Calculated defect formation energy, density of states near the Fermi level and maximum shift of a host atom of point defects in crystals that contain germanium

This table summarizes defect formation energy, density of states near the Fermi level and maximum shift of a host atom of 17 point defects in crystals that contain germanium, as computed at the PBE level with the unnamed plane-wave code.

```json
[
  {"crystal": "LaIrGe3", "crystal structure": "I4mm", "defect": "La vacancy, cell of 24 atoms", "defect formation energy (eV)": 4.018, "DOS within 0.4 eV of the Fermi level (states/eV per atom)": 0.36, "max. shift of a host atom (Å)": 0.11},
  {"crystal": "VWSi2Ge2", "crystal structure": "Amm2", "defect": "Ge-on-V antisite, cell of 36 atoms", "defect formation energy (eV)": 3.980, "DOS within 0.4 eV of the Fermi level (states/eV per atom)": 0.34, "max. shift of a host atom (Å)": 0.14},
  {"crystal": "Sc5Ta5Ge6", "crystal structure": "Pm", "defect": "Ge vacancy (site 1 of 6), cell of 31 atoms", "defect formation energy (eV)": 3.351, "DOS within 0.4 eV of the Fermi level (states/eV per atom)": 0.68, "max. shift of a host atom (Å)": 0.40},
  {"crystal": "TaW3Si7Ge", "crystal structure": "Cm", "defect": "W vacancy (site 2 of 3), cell of 35 atoms", "defect formation energy (eV)": 3.232, "DOS within 0.4 eV of the Fermi level (states/eV per atom)": 0.23, "max. shift of a host atom (Å)": 0.11},
  {"crystal": "Co2Ni2Si7Ge", "crystal structure": "Fmm2", "defect": "B interstitial, cell of 25 atoms", "defect formation energy (eV)": 3.167, "DOS within 0.4 eV of the Fermi level (states/eV per atom)": 0.24, "max. shift of a host atom (Å)": 0.49},
  {"crystal": "W2MoSi4Ge2", "crystal structure": "Imm2", "defect": "Ge vacancy, cell of 26 atoms", "defect formation energy (eV)": 1.996, "DOS within 0.4 eV of the Fermi level (states/eV per atom)": 0.36, "max. shift of a host atom (Å)": 0.17},
  {"crystal": "Ge2TeSe2S", "crystal structure": "–", "defect": "S-on-Ge antisite (next to 2 S and 4 Se), sheet, cell of 36 atoms", "defect formation energy (eV)": 1.684, "DOS within 0.4 eV of the Fermi level (states/eV per atom)": 0.34, "max. shift of a host atom (Å)": 0.15},
  {"crystal": "Ge5Sn3", "crystal structure": "Amm2", "defect": "Cu interstitial, cell of 33 atoms", "defect formation energy (eV)": 1.203, "DOS within 0.4 eV of the Fermi level (states/eV per atom)": 0.16, "max. shift of a host atom (Å)": 0.11},
  {"crystal": "GePb2", "crystal structure": "I-4m2", "defect": "Pb vacancy (next to 4 Ge), cell of 29 atoms", "defect formation energy (eV)": 1.052, "DOS within 0.4 eV of the Fermi level (states/eV per atom)": 0.45, "max. shift of a host atom (Å)": 0.94},
  {"crystal": "Ca3Al2Ge2", "crystal structure": "Immm", "defect": "Ge interstitial, cell of 36 atoms", "defect formation energy (eV)": 1.039, "DOS within 0.4 eV of the Fermi level (states/eV per atom)": 0.34, "max. shift of a host atom (Å)": 1.25},
  {"crystal": "SiGe2Pb", "crystal structure": "R3m", "defect": "H interstitial, cell of 29 atoms", "defect formation energy (eV)": 0.830, "DOS within 0.4 eV of the Fermi level (states/eV per atom)": 0.23, "max. shift of a host atom (Å)": 0.48},
  {"crystal": "V2Mo8Si3Ge3", "crystal structure": "C2", "defect": "Ge-on-Si antisite (next to 2 Ge and 8 Mo), cell of 32 atoms", "defect formation energy (eV)": 0.816, "DOS within 0.4 eV of the Fermi level (states/eV per atom)": 0.64, "max. shift of a host atom (Å)": 0.03},
  {"crystal": "GeSn4C3", "crystal structure": "R3m", "defect": "Sn-on-Ge antisite, cell of 32 atoms", "defect formation energy (eV)": 0.795, "DOS within 0.4 eV of the Fermi level (states/eV per atom)": 0.22, "max. shift of a host atom (Å)": 0.16},
  {"crystal": "TaSi3Ge2C2", "crystal structure": "Pm", "defect": "Cu interstitial, cell of 33 atoms", "defect formation energy (eV)": 0.113, "DOS within 0.4 eV of the Fermi level (states/eV per atom)": 0.24, "max. shift of a host atom (Å)": 0.56},
  {"crystal": "Si2Ge5Sn", "crystal structure": "P3m1", "defect": "Si-on-Ge antisite (site 5 of 5), cell of 32 atoms", "defect formation energy (eV)": 0.102, "DOS within 0.4 eV of the Fermi level (states/eV per atom)": 0.08, "max. shift of a host atom (Å)": 0.05},
  {"crystal": "Ga3Ge2", "crystal structure": "R-3m", "defect": "Ge-on-Ga antisite (next to 9 Ga and 3 Ge), cell of 35 atoms", "defect formation energy (eV)": -0.074, "DOS within 0.4 eV of the Fermi level (states/eV per atom)": 0.44, "max. shift of a host atom (Å)": 0.05},
  {"crystal": "Ti2SiGe", "crystal structure": "C2/m", "defect": "Ti-on-Ge antisite, +2.4% biaxial strain in the (001) plane, cell of 36 atoms", "defect formation energy (eV)": -0.243, "DOS within 0.4 eV of the Fermi level (states/eV per atom)": 0.72, "max. shift of a host atom (Å)": 0.42}
]
```

We find the lowest density of states near the Fermi level for the Si-on-Ge antisite in Si2Ge5Sn, 0.08 states/eV per atom, and the highest for the Ti-on-Ge antisite in Ti2SiGe, 0.72 states/eV per atom. In this set, density of states near the Fermi level and maximum shift of a host atom appear unrelated.

The defects considered are neutral. Their energies are given for atoms exchanged with the pure elements.